Using PET-OMAD-S in UPET, we computed the Poisson's ratio, longitudinal speed of sound, transverse speed of sound and bulk modulus of 10 crystals that contain zirconium. The table summarizes what came out.

| crystal | Poisson's ratio | longitudinal speed of sound (km/s) | transverse speed of sound (km/s) | bulk modulus (GPa) |
|---|---|---|---|---|
| Zr2TiOs3 (P-3m1) | 0.3039 | 5.01 | 2.66 | 213.92 |
| ZrHfV4 (Cm) | 0.4777 | 4.11 | 0.85 | 132.04 |
| ScZrGa2Ge2 (Amm2) | 0.2841 | 4.85 | 2.66 | 94.35 |
| ZrMoSi4 (Cmme) | 0.2754 | 6.81 | 3.79 | 152.86 |
| ZrWC (P3m1) | 0.3394 | 5.27 | 2.60 | 212.06 |
| Zr7HfC2N6 (Pm) | 0.2470 | 7.25 | 4.20 | 232.54 |
| ScZrRu2 (P4/mmm) | 0.3090 | 5.47 | 2.87 | 162.92 |
| ZrHf2NbN4 (Cmmm) | 0.2686 | 6.37 | 3.58 | 258.36 |
| Zr2HfB6 (R-3m) | 0.1520 | 7.97 | 5.11 | 226.65 |
| Zr3Hg (Pm-3n) | 0.2863 | 4.40 | 2.41 | 109.16 |

The transverse speed of sound spans a range from 0.85 km/s for ZrHfV4 up to 5.11 km/s for Zr2HfB6. Sorting by longitudinal speed of sound and by transverse speed of sound gives broadly similar orders, since crystals with a higher longitudinal speed of sound tend to have a higher transverse speed of sound. When ZrWC and ScZrGa2Ge2 are compared, the tendency is reversed: ZrWC has the higher longitudinal speed of sound, 5.27 km/s against 4.85 km/s, yet its transverse speed of sound is lower, 2.60 km/s against 2.66 km/s.